This table holds electron–phonon coupling constant, formation energy and electron mean free path at 300 K of 8 crystals of space group Pmma, all worked out by calculation in the unnamed plane-wave code with PBEsol.

| crystal | electron–phonon coupling λ | formation energy (eV/atom) | electron mean free path at 300 K (nm) |
|---|---|---|---|
| PtMo | 0.518 | -0.3596 | 5 |
| IrMo | 0.467 | -0.3446 | 8 |
| IrW | 0.434 | -0.3152 | 8 |
| TiAl | 0.368 | -0.3727 | 4 |
| TiIn | 0.361 | -0.1532 | 4 |
| Li2ZnAl | 0.301 | -0.2172 | 17 |
| ZnCu | 0.261 | -0.1031 | 21 |
| AlCu | 0.183 | -0.1969 | 26 |

Crystals with a higher formation energy mostly have a smaller electron–phonon coupling constant. One exception: IrMo has a higher formation energy than TiAl, -0.3446 eV/atom against -0.3727 eV/atom, but a larger electron–phonon coupling constant, 0.467 against 0.368. The lowest formation energy is that of TiAl, -0.3727 eV/atom. The highest is that of ZnCu, -0.1031 eV/atom.